The maximum zone-centre phonon frequency without LO shift, density and minimum optical phonon frequency of crystals of three elements

None of the numbers in this table were measured. They are the maximum zone-centre phonon frequency without LO shift, density and minimum optical phonon frequency of 11 crystals of three elements, computed with MACE-MPA-0+D3(BJ) in MACE. Only the mean atomic mass does not come from the calculations, since it is determined by the formula.

```
crystal,structure,"max. phonon at Γ, no LO shift (cm⁻¹)",density (g/cm³),min. optical phonon at Γ (cm⁻¹),mean atomic mass (u)
Si3CO8,P3m1,1343,2.04,-210,18.69
ZrSiO4,I-4m2,771,4.36,116,30.55
SnSiO4,P2,1016,4.17,59,35.13
SnSiO4,Cmmm,836,5.80,135,35.13
CaZn2P2,P-3m1,301,4.16,98,46.56
YGaN2,I4_1/amd,577,6.29,-236,46.66
HfGeO4,P-42_1m,801,7.97,103,52.52
ScIn3N4,Pm-3m,449,7.47,115,55.68
Ga2SeS,P-3m1,323,4.42,25,62.62
Sn3Se2S4,P3m1,337,5.04,20,71.37
HgZnTe2,P-4m2,167,6.80,26,130.29
```

The maximum zone-centre phonon frequency without LO shift ranges from 167 cm⁻¹ for HgZnTe2 up to 1343 cm⁻¹ for Si3CO8. Crystals with a higher maximum zone-centre phonon frequency without LO shift tend to have a lower mean atomic mass. One exception is ScIn3N4. Its maximum zone-centre phonon frequency without LO shift of 449 cm⁻¹ is higher than the 301 cm⁻¹ of CaZn2P2, but its mean atomic mass, at 55.68 u, is higher than that of CaZn2P2, at 46.56 u. The 5 crystals that contain oxygen have a mean maximum zone-centre phonon frequency without LO shift of 953 cm⁻¹, while the rest average 359 cm⁻¹.

The table gives the phonon frequencies of the structure. Where a frequency appears with a minus sign, it is in fact imaginary, and the structure in this form is unstable.